**Crystals that contain sulfur: band gaps**

For 9 crystals that contain sulfur, we calculated the band gaps with MN15-L as implemented in VASP 6.6.1. The crystal structures had been relaxed beforehand with a different method, PBEsol. The mean atomic mass in the table is not a result of the calculations. It follows directly from the chemical formula.

```
crystal    structure  mean atomic mass (u)  band gap (eV)
Hg6TeS5         P31m                124.29           0.00
CdAu2SiS4      I-42m                 82.83           0.91
Ba2NiPtS6       P3m1                 72.08           0.33
CdAg2SiS4      I-42m                 60.56           1.73
Zn6TeS5         P31m                 56.68           2.63
Zn3SeS2       P6_3mc                 56.54           2.51
K2CdSiS4       I-42m                 43.37           1.39
Na2CdSiS4      I-42m                 39.34           2.39
Li2CdSiS4      I-42m                 35.33           3.61
```

The band gap is largest for Li2CdSiS4 and smallest for Hg6TeS5. Crystals with a higher mean atomic mass tend to have a smaller band gap. A departure from this pattern appears for Zn6TeS5 and K2CdSiS4. The mean atomic mass is higher for Zn6TeS5 (56.68 u) than for K2CdSiS4 (43.37 u), yet the band gap is larger for Zn6TeS5 (2.63 eV) than for K2CdSiS4 (1.39 eV). Along Li2CdSiS4 3.61 eV, Na2CdSiS4 2.39 eV, K2CdSiS4 1.39 eV, where only one element changes down a group, each step lowers the band gap.